Work function and density of states near the Fermi level in films with (10-10) faces that contain silicon

This table covers 9 films with (10-10) faces that contain silicon. Its columns give the work function and density of states near the Fermi level. The numbers come from PBE calculations run in CP2K. The crystal structures were relaxed before these calculations. This was done with another method, PBEsol.

```
crystal          crystal structure    film  work function (eV)  DOS within 0.2 eV of the Fermi level (states/eV per atom)
Pd2Si(10-10)                 P-62m  16.8 Å               4.566                                                      0.226
CoNi2Si6(10-10)              P-3m1  13.0 Å               4.748                                                      0.308
AlIr2Si2(10-10)              P-3m1   7.1 Å               4.889                                                      0.347
Co2NiSi6(10-10)              P-3m1  13.1 Å               4.842                                                      0.369
CaNi2Si(10-10)            P6_3/mmc  10.3 Å               3.624                                                      0.553
NbReSi(10-10)                P-62m  17.7 Å               4.575                                                      0.563
TiSi(10-10)              NiAs type   8.9 Å               4.388                                                      0.612
TiCoSi(10-10)                P-62m  20.6 Å               3.807                                                      0.839
ScHfSi(10-10)             P6_3/mmc   8.1 Å               3.255                                                      1.032
```

A pattern appears when we sort by work function. As the work function becomes larger, the density of states near the Fermi level mostly becomes lower. Some crystals may break the pattern. Not every crystal follows this trend. Compare Co2NiSi6(10-10) with Pd2Si(10-10). Co2NiSi6(10-10) has the larger work function of the two, 4.842 eV against 4.566 eV. Yet its density of states near the Fermi level is higher, 0.369 states/eV per atom against 0.226 states/eV per atom. The work function hardly differs between Pd2Si(10-10) (4.566 eV) and NbReSi(10-10) (4.575 eV). The density of states near the Fermi level differs clearly: 0.226 states/eV per atom for Pd2Si(10-10), 0.563 states/eV per atom for NbReSi(10-10).